This table contains calculated change in volume per atom, density of states near the Fermi level and distance to the site's neighbours for 12 point defects in crystals that contain tellurium. Method: PBE+D3(BJ). Program: VASP.

<table>
<tr><th>crystal</th><th>crystal structure</th><th>defect</th><th>change in volume (%)</th><th>DOS within 0.4 eV of the Fermi level (states/eV per atom)</th><th>mean distance to neighbours (Å)</th></tr>
<tr><td>HfTe2</td><td>CdI2 type</td><td>Cl-doped, cell of 27 atoms</td><td>−0.3</td><td>0.302</td><td>2.677</td></tr>
<tr><td>IrTe2</td><td>C2/m</td><td>25% Al, +0.75% biaxial strain in the (11-20) plane</td><td>1.6</td><td>0.514</td><td>2.760</td></tr>
<tr><td>Pt2TeSeS2</td><td>P3m1</td><td>P-doped, cell of 24 atoms</td><td>−0.6</td><td>0.260</td><td>2.457</td></tr>
<tr><td>ZrSnTe2S2</td><td>P3m1</td><td>La-doped, cell of 24 atoms</td><td>0.7</td><td>0.338</td><td>2.726</td></tr>
<tr><td>Sn2TeSeS2</td><td>P3m1</td><td>In-doped, cell of 24 atoms</td><td>−1.6</td><td>0.279</td><td>2.697</td></tr>
<tr><td>ZrTeSe</td><td>P-3m1</td><td>As-doped, cell of 24 atoms</td><td>−0.6</td><td>0.280</td><td>2.638</td></tr>
<tr><td>ZrPtTeSe3</td><td>P3m1</td><td>Bi-doped, cell of 24 atoms</td><td>0.2</td><td>0.382</td><td>2.750</td></tr>
<tr><td>Hf2TeSe3</td><td>P3m1</td><td>As-doped, cell of 24 atoms</td><td>−1.4</td><td>0.226</td><td>2.644</td></tr>
<tr><td>InSbTe3</td><td>R3m</td><td>16.7% Br</td><td>2.0</td><td>0.314</td><td>3.038</td></tr>
<tr><td>Mo4Te3SeS4</td><td>P3m1</td><td>25% Cl</td><td>1.0</td><td>0.297</td><td>2.557</td></tr>
<tr><td>V2TeSeS2</td><td>P3m1</td><td>25% Sc</td><td>5.9</td><td>0.545</td><td>2.774</td></tr>
<tr><td>Ta2W2TeSe7</td><td>Cm</td><td>I-doped, cell of 24 atoms</td><td>1.8</td><td>0.394</td><td>2.775</td></tr>
</table>

A higher density of states near the Fermi level mostly goes with a larger change in volume per atom in this set. An exception is IrTe2 with 25% Al: its density of states near the Fermi level is higher than that of InSbTe3 with 16.7% Br (0.514 states/eV per atom against 0.314 states/eV per atom), but its change in volume per atom is smaller (1.6 % against 2.0 %). A further exception is Bi-doped ZrPtTeSe3: its density of states near the Fermi level is higher than that of Mo4Te3SeS4 with 25% Cl (0.382 states/eV per atom against 0.297 states/eV per atom), yet its change in volume per atom is smaller (0.2 % against 1.0 %). Across the table, the change in volume per atom ranges from −1.6 % for In-doped Sn2TeSeS2 to 5.9 % for V2TeSeS2 with 25% Sc.